Calculated density of states near the Fermi level and work function for films with (001) faces

The density of states near the Fermi level and work function of 9 films with (001) faces were calculated with WC, using Quantum ESPRESSO, and are collected in the table. Geometries were taken from a prior relaxation with PBE.

\begin{tabular}{lrrrr}
\hline
crystal & crystal structure & film & DOS within 0.2 eV of the Fermi level (states/eV per atom) & work function (eV) \\
\hline
Rh(001) & fcc & 23.0 Å & 1.454 & 5.20 \\
NiSi(001) & P2\_13 & 11.3 Å & 0.366 & 4.77 \\
Ni3Si2Ge(001) & – & 8 Å, Ge at the surface & 0.396 & 4.59 \\
WO2(001) & P4\_2/mnm & 6.8 Å & 0.168 & 4.10 \\
HfC(001) & rock salt & 9.3 Å & 0.156 & 4.04 \\
Al2Ga(001) & – & 9 Å, Al at the surface & 0.442 & 4.03 \\
LaNiSi2(001) & Cmcm & 8.2 Å & 0.621 & 3.84 \\
MgNiO2(001) & – & 8 Å, Mg at the surface & 0.213 & 3.37 \\
TiN(001) & rock salt & 19.1 Å & 0.411 & 3.00 \\
\hline
\end{tabular}

Within the present data, the work function gives no clear indication of the density of states near the Fermi level. With 1.454 states/eV per atom, Rh(001) shows the highest density of states near the Fermi level of the crystals listed, whereas HfC(001) shows the lowest density of states near the Fermi level, 0.156 states/eV per atom.